The table lists 8 films that contain indium with their band gap and surface energy. We calculated these values with LDA, using VASP 6.6.1.

```
crystal	crystal structure	film	band gap (eV)	surface energy (J/m²)
Al2InBSb4(11-20)	R3m	4.2 Å	1.22	0.46
AlIn2Sb3(11-20)	P3m1	4.5 Å	1.14	0.48
GaInSb2(100)	Pmn2_1	8.8 Å	0.91	0.49
InSb(110)	zinc blende	18.2 Å	0.38	0.52
In4As3N(11-20)	R3m	6.1 Å	0.39	0.57
Al2InSb3(11-20)	P3m1	6.6 Å	0.00	0.64
InCdAg(110)	Fmmm	9.3 Å	0.00	0.82
InPd3(111)	Cu3Au type	6.8 Å	0.00	1.50
```

The mean band gap is 0.73 eV over the 5 crystals that contain antimony. It is 0.13 eV over the remaining crystals. Crystals with a larger band gap tend to have a lower surface energy. The trend is not strict. Compare In4As3N(11-20) with InSb(110). The band gap is larger for In4As3N(11-20) (0.39 eV against 0.38 eV). The surface energy is higher for In4As3N(11-20) (0.57 J/m² against 0.52 J/m²).